Calculations with VASP 6.6.1 at the r2SCAN level furnish the gap between filled and empty levels and outward shift of the neighbours of the 13 point defects in crystals that contain tin collected in the following table.

```
crystal    crystal structure                                               defect  gap between filled and empty levels (eV)  mean outward shift of neighbours (Å)
HfSnO4                I4_1md                  Hf-on-Sn antisite, cell of 24 atoms                                     3.325                                 0.002
Si4GeSnN8                 Pm    Ge-on-Si antisite (site 1 of 4), cell of 28 atoms                                     3.255                                 0.082
CdSi2SnO6               C2/c                  Sn-on-Cd antisite, cell of 40 atoms                                     2.978                                 0.170
SiGeSn2O8               C2/m                  Ge-on-Sn antisite, cell of 36 atoms                                     2.077                                −0.114
GeSnO4                  Pnc2                  Ge-on-Sn antisite, cell of 24 atoms                                     1.781                                −0.106
SnSeS                     C2     Se-on-S antisite (site 1 of 2), cell of 24 atoms                                     0.792                                 0.018
Si4Ge5Sn                Imm2    Sn-on-Ge antisite (site 5 of 5), cell of 30 atoms                                     0.455                                 0.132
Si7SnC8                   Cm           Si vacancy (site 5 of 7), cell of 31 atoms                                     0.276                                 0.273
SiSn                    Imm2                  Sn-on-Si antisite, cell of 32 atoms                                     0.179                                 0.166
SiSn7                   P3m1           Sn vacancy (site 6 of 7), cell of 31 atoms                                     0.000                                −0.326
KSnP                  P6_3mc                          P vacancy, cell of 23 atoms                                     0.000                                 0.158
SnPb3S4               P4/mmm  S vacancy (next to 5 Pb and 1 Sn), cell of 31 atoms                                     0.000                                −0.086
Si2GeSn                 Pmm2          Si vacancy (next to 4 Ge), cell of 23 atoms                                     0.000                                −0.192
```

Within this table, the gap between filled and empty levels and the outward shift of the neighbours show no clear relation to one another. The outward shift of the neighbours is largest for the Si vacancy in Si7SnC8, with 0.273 Å, and smallest for the Sn vacancy in SiSn7, with −0.326 Å.